# Computed defect formation energy and density of states near the Fermi level of zirconium vacancies

This memo covers 7 zirconium vacancies. For each, defect formation energy and density of states near the Fermi level were calculated with r2SCAN+D3(BJ), using VASP.

| crystal | crystal structure | defect | defect formation energy (eV) | DOS within 0.4 eV of the Fermi level (states/eV per atom) |
|---|---|---|---|---|
| Zr2Pt3Se7S3 | P3m1 | Zr vacancy (next to 6 Se), cell of 44 atoms | 8.1 | 0.263 |
| ZrHfTe2Se2 | P2/m | Zr vacancy, cell of 23 atoms | 6.1 | 0.350 |
| Zr3PtTe4S4 | Pm | Zr vacancy (site 2 of 3), cell of 23 atoms | 6.0 | 0.261 |
| ZrHfTe2S2 | Pm | Zr vacancy, cell of 23 atoms | 5.6 | 0.319 |
| Zr3TiTe7Se | P3m1 | Zr vacancy (site 3 of 3), cell of 35 atoms | 5.4 | 0.422 |
| Zr3Te2 | I4/mmm | Zr vacancy (13-fold site), cell of 24 atoms | 2.8 | 0.685 |
| ZrCl3 | P6_3/mcm | Zr vacancy, cell of 23 atoms | -6.9 | 0.008 |

No clear link between the density of states near the Fermi level and the defect formation energy appears in these results. The density of states near the Fermi level of the Zr vacancy in Zr3Te2 is the highest in the set (0.685 states/eV per atom). The density of states near the Fermi level of the Zr vacancy in ZrCl3 is the lowest (0.008 states/eV per atom). Defects are taken as neutral, and atoms are exchanged with the pure elements in the energies given.